## Mean nearest-neighbour distance and density of states near the Fermi level in a set of crystals of space group P-3m1

This table covers 9 crystals of space group P-3m1. For each crystal it gives the mean nearest-neighbour distance and density of states near the Fermi level. The values come from calculations with PW91, run in SIESTA.

| crystal | mean nearest-neighbour distance (Å) | DOS within 0.2 eV of the Fermi level (states/eV per atom) |
|---|---|---|
| Hf2TiC2N | 2.25 | 0.18 |
| SrSi2Ge2 | 2.65 | 0.22 |
| Hf2TaC2N | 2.27 | 0.25 |
| SiSn | 2.58 | 0.28 |
| MgHg2N2 | 2.33 | 0.35 |
| Cr2TeSe | 2.78 | 0.40 |
| Cs2SiPbO4 | 2.45 | 0.55 |
| InTe2 | 3.04 | 0.60 |
| SrCd2Si2 | 2.80 | 0.70 |

Among these crystals, the mean nearest-neighbour distance is largest for InTe2 (3.04 Å). It is smallest for Hf2TiC2N (2.25 Å). In most cases, the crystal with the larger mean nearest-neighbour distance also has the higher density of states near the Fermi level. SrSi2Ge2 and MgHg2N2 go against this tendency. The mean nearest-neighbour distance of SrSi2Ge2 is larger, at 2.65 Å against 2.33 Å. Yet its density of states near the Fermi level is lower, at 0.22 states/eV per atom against 0.35 states/eV per atom. Compare Cr2TeSe with SrCd2Si2. Their mean nearest-neighbour distance is close, at 2.78 Å and 2.80 Å. Their density of states near the Fermi level is clearly different, at 0.40 states/eV per atom and 0.70 states/eV per atom.